## Screening of crystals of space group P6_3/mmc: volume per atom and elastic constant C12

Listed below are the volume per atom and elastic constant C12 of 14 crystals of space group P6_3/mmc, as obtained from calculations at the PBEsol level with the unnamed code.

```
crystal	volume per atom (Å³)	C12 (GPa)
BaNbS3	22.38	38.21
AlCuO2	9.90	77.24
InCuO2	13.64	77.58
GaInS3	20.92	81.66
GaCuO2	10.90	87.05
Ta2Al3Pt	15.25	96.48
SrPdP	21.43	98.40
Ga2CS	12.96	106.82
NaTaO2	10.79	112.20
Ti2RuC	12.30	134.47
MoB2	9.01	144.77
Ti3Al3C5	10.51	148.32
TiMoN2	9.62	197.16
MoN	9.81	220.79
```

Of all entries, MoN has the highest elastic constant C12 and BaNbS3 the lowest elastic constant C12, at 220.79 GPa and 38.21 GPa respectively. Crystals with a larger volume per atom tend to have a lower elastic constant C12, although the trend is not without exceptions. An exception is SrPdP. Its volume per atom (21.43 Å³) is larger than that of AlCuO2 (9.90 Å³), yet its elastic constant C12, 98.40 GPa, is higher than the 77.24 GPa of AlCuO2. Moving down the group for the element that varies gives AlCuO2 77.24 GPa, GaCuO2 87.05 GPa, InCuO2 77.58 GPa, a sequence in which the elastic constant C12 follows no single direction.